**Calculated formation energy, lattice parameter a, band gap on the k-point mesh and net spin moment per atom of crystals of space group P2_1/c that contain molybdenum**

Here we compare 7 crystals of space group P2_1/c that contain molybdenum by their formation energy, lattice parameter a, band gap on the k-point mesh and net spin moment per atom. The values are not measured but calculated, with PBE+U in VASP. Zero stands for any gap under 0.1 eV.

```
crystal      formation energy (eV/atom)  a (Å)  gap on the k-point mesh (eV)  net moment per atom (μB)
Gd2Mo3Si4                        -0.612  6.901                           0.0                       1.6
Eu2Mo3Si4                        -0.344  7.007                           0.0                       1.5
Gd2V2Cr4Mo                        0.422  6.795                           0.0                       1.1
Eu2Cr2MoSi4                      -0.198  7.036                           0.0                       1.1
Sr2GdMoO6                        -3.067  5.900                           1.3                       0.8
V2MoO6                           -2.337  4.591                           0.5                       0.4
Ca2FeMoO6                        -2.601  5.479                           1.8                       0.0
```

On the whole, the band gap on the k-point mesh is smaller where the lattice parameter a is larger, though the tendency is not without exceptions. Not every pair fits, however. For Sr2GdMoO6 and V2MoO6 the lattice parameter a is 5.900 Å and 4.591 Å, and the band gap on the k-point mesh is 1.3 eV and 0.5 eV, so the larger lattice parameter a here goes with the larger band gap on the k-point mesh. The largest lattice parameter a in the table belongs to Eu2Cr2MoSi4, at 7.036 Å, and the smallest to V2MoO6, at 4.591 Å.